## Crystals that contain strontium and their band gaps

Below you will find 21 crystals that contain strontium. Their band gaps were computed with HSE06@PBE in GPAW 26.7.0. The crystal structures had been relaxed with r2SCAN before these calculations. The mean atomic mass in the table is not a calculated result. It follows directly from the formula.

```
crystal                band gap (eV)  mean atomic mass (u)
SrC2S2N2 (C2/c)                5.011                  29.1
BaSrNbAlO6 (I4/mmm)            2.471                  44.1
Sr2HgB2O6 (R-3m)               3.134                  44.9
BaSrCaMoO6 (F-43m)             3.924                  45.7
Sr2LiReO6 (P4/mmm)             1.639                  46.4
Sr2YSbO6 (Fm-3m)               5.524                  48.2
BaSrZr2O6 (Amm2)               5.107                  50.3
Sr2AlBiO6 (Fm-3m)              1.937                  50.7
SrO (rock salt)                5.019                  51.8
SrCl2 (Pnnm)                   6.638                  52.8
Sr3WO6 (Fm-3m)                 4.571                  54.3
BaSrZrO4 (Cmcm)                5.104                  54.3
Ba3SrNb2O9 (P6_3/mmc)          5.316                  55.3
SrZr2PbO6 (Cmmm)               4.201                  57.3
BaSrHfSnO6 (P4_2/m)            5.874                  61.8
SrAs2C (R-3m)                  1.363                  62.4
SrHfO3 (I4/mcm)                5.889                  62.8
Sr2HfPbO6 (Fm-3m)              4.305                  65.7
SrGaSnH (P3m1)                 0.943                  69.3
Sr2IBr2Cl (P3m1)               3.988                  82.9
SrCd2As2 (P-3m1)               0.790                  92.5
```

In this table there is no clear relation between band gap and mean atomic mass. The band gap ranges from 0.790 eV for SrCd2As2 up to 6.638 eV for SrCl2.